### Crystals of space group Pm-3m: Debye temperature and Poisson's ratio

The table lists Debye temperature and Poisson's ratio for 9 crystals of space group Pm-3m, calculated with PET-OMAD-S in UPET. The mean atomic mass is fixed by the chemical formula rather than computed.

```
crystal   elastic Debye temperature (K)  Poisson's ratio  mean atomic mass (u)
GaCd3N                              180           0.4047                  84.2
ScPb3Se4                            188           0.3288                 122.8
Sn4Sb3As                            216           0.2997                 114.4
Sb                                  226           0.2869                 121.8
Sc4As3P                             413           0.2627                  54.4
Ca3PbS4                             339           0.2533                  57.0
Mg3PbS4                             378           0.2478                  51.0
HfTi3CN3                            711           0.2260                  47.0
Cs3RbH4                             155           0.1558                  61.0
```

The highest Poisson's ratio in the table belongs to GaCd3N, at 0.4047. At the other end is Cs3RbH4, with 0.1558. In most pairs, the crystal with the higher mean atomic mass also has the higher Poisson's ratio. Compare Sb with GaCd3N. With 121.8 u, Sb has a higher mean atomic mass than GaCd3N (84.2 u), and still its Poisson's ratio of 0.2869 is lower than that of GaCd3N, which is 0.4047. Likewise, Cs3RbH4 has a higher mean atomic mass than Sc4As3P (61.0 u and 54.4 u), but the Poisson's ratio of Cs3RbH4 is lower, at 0.1558 for Cs3RbH4 against 0.2627 for Sc4As3P.